### Calculated lattice parameters b of crystals of space group Fmmm that contain boron

This table gives calculated values of lattice parameters b for 9 crystals of space group Fmmm that contain boron. The calculations were done with PBE in Quantum ESPRESSO 7.5. Unlike the other columns, the mean atomic mass is simply worked out from the formula of each crystal.

\begin{tabular}{lrr}
\hline
crystal & mean atomic mass (u) & b (Å) \\
\hline
TaReB & 125.99 & 7.817 \\
ReWB & 126.95 & 7.805 \\
NbReB & 96.64 & 7.772 \\
TiReB & 81.63 & 7.630 \\
FeMoB & 54.20 & 7.490 \\
FePtB & 87.25 & 7.308 \\
MnFeB & 40.53 & 7.140 \\
FeNiB & 41.78 & 7.057 \\
FeCoB & 41.86 & 7.057 \\
\hline
\end{tabular}

If we pick out the 4 crystals that contain rhenium, their average lattice parameter b is 7.756 Å. For the others, it is 7.210 Å. There is a tendency here: the higher the mean atomic mass, the larger the lattice parameter b. It does not hold for every pair. Compared with MnFeB, FeCoB has the higher mean atomic mass (41.86 u against 40.53 u), yet its lattice parameter b of 7.057 Å is smaller than the 7.140 Å of MnFeB.